# Oxygen vacancies: maximum shift of a host atom, maximum atomic spin moment and outward shift of the neighbours

The following table gives maximum shift of a host atom, maximum atomic spin moment and outward shift of the neighbours for 9 oxygen vacancies. Each value is a calculated one. The method is PBEsol, and the program is VASP.

```
crystal    crystal structure                                                    defect  max. shift of a host atom (Å)  max. spin moment of an atom (μB)  mean outward shift of neighbours (Å)
AlInCuO4                 R3m       O vacancy (next to 1 Cu and 3 In), cell of 27 atoms                           0.63                             0.663                                 -0.23
Sr2ScVO6                I4/m                 O vacancy (6-fold site), cell of 29 atoms                           0.47                             0.760                                  0.20
VO2                 P4_2/mnm                               O vacancy, cell of 23 atoms                           0.38                             1.324                                  0.32
HfTi2VO8                Cmmm  O vacancy (next to 1 Hf, 1 Ti and 1 V), cell of 23 atoms                           0.34                             1.460                                  0.26
HfTi2WO8                Cmm2                 O vacancy (site 3 of 4), cell of 23 atoms                           0.31                             0.000                                 -0.22
Ta8Ag2O21               C2/m                 O vacancy (site 6 of 8), cell of 30 atoms                           0.21                             0.446                                  0.21
La2ReO5                 P4/n                 O vacancy (site 3 of 4), cell of 31 atoms                           0.20                             0.002                                  0.19
Ba2CoWO6               Fm-3m                               O vacancy, cell of 29 atoms                           0.17                             2.363                                  0.11
MnInO3              P6_3/mmc                 O vacancy (4-fold site), cell of 29 atoms                           0.09                             3.769                                 -0.06
```

The outward shift of the neighbours and the maximum atomic spin moment appear unrelated in this table. Among these crystals, 3 contain vanadium. Their mean outward shift of the neighbours is 0.26 Å. For the rest it is 0.00 Å. The outward shift of the neighbours ranges from -0.23 Å for the O vacancy in AlInCuO4 to 0.32 Å for the O vacancy in VO2.